All values in the table are calculated. They cover the mean nearest-neighbour distance and density of 10 crystals that contain aluminium and come from PBEsol runs in the unnamed code.

```
crystal            mean nearest-neighbour distance (Å)  density (g/cm³)
TaAlRu2 (P4/mmm)                                2.6452             11.8
Hf2AlCu (Heusler)                               2.8242             10.7
AlCuAg2 (Pmm2)                                  2.7007              8.5
Al4RhRu3 (Im-3m)                                2.5757              8.1
LaAlO3 (Imma)                                   2.0104              6.6
AlGa2In3N6 (Cm)                                 1.9674              6.2
MnAl2Co (P4/mmm)                                2.4820              5.9
Al4Ga3In (Pm)                                   2.8180              5.0
AlSb (wurtzite)                                 2.6629              4.2
Sc2AlSi2 (P4/mbm)                               2.5340              3.4
```

Of these crystals, TaAlRu2 has the highest density, at 11.8 g/cm³, whilst Sc2AlSi2 has the lowest density, at 3.4 g/cm³. In this table there is no clear relation between density and mean nearest-neighbour distance.